Calculations with MACE-MPA-0 in MACE provide the Debye temperature, elastic constant C44, Poisson's ratio and longitudinal speed of sound of the 11 crystals that contain cobalt gathered in the table below.

```
crystal,structure,elastic Debye temperature (K),C44 (GPa),Poisson's ratio,longitudinal speed of sound (km/s)
ErCo4Si,P-6m2,370.82,70.69,0.33,5.2
FeCoPd,P-3m1,374.28,58.12,0.32,5.2
Co3Ni,P4/mmm,521.83,141.97,0.28,6.3
TaCoRe,P3m1,262.62,55.76,0.39,4.5
Fe2CoPd,P3m1,313.37,38.45,0.38,5.0
Co6SiGeSn,P-6,333.11,70.35,0.37,5.1
Co3Ni2Pd,P3m1,471.09,89.38,0.29,5.9
VCoSi,half-Heusler,505.49,75.47,0.33,7.2
ZnCoTe2,P3m1,175.54,14.51,0.34,3.2
CoNi2Ru,P3m1,472.70,86.78,0.29,5.9
LiAl2Co,Heusler,597.64,95.15,0.22,7.0
```

Of the crystals listed, LiAl2Co has the highest Debye temperature, 597.64 K, and ZnCoTe2 the lowest, at 175.54 K. The longitudinal speed of sound and the Debye temperature tend to go together: where the longitudinal speed of sound is higher, the Debye temperature is mostly higher as well. Compare VCoSi and Co3Ni. Although the longitudinal speed of sound of VCoSi is higher (7.2 km/s against 6.3 km/s), its Debye temperature (505.49 K) is lower than the 521.83 K of Co3Ni. A mean Debye temperature of 488.54 K is found for the 3 crystals that contain nickel, and of 366.61 K for the rest.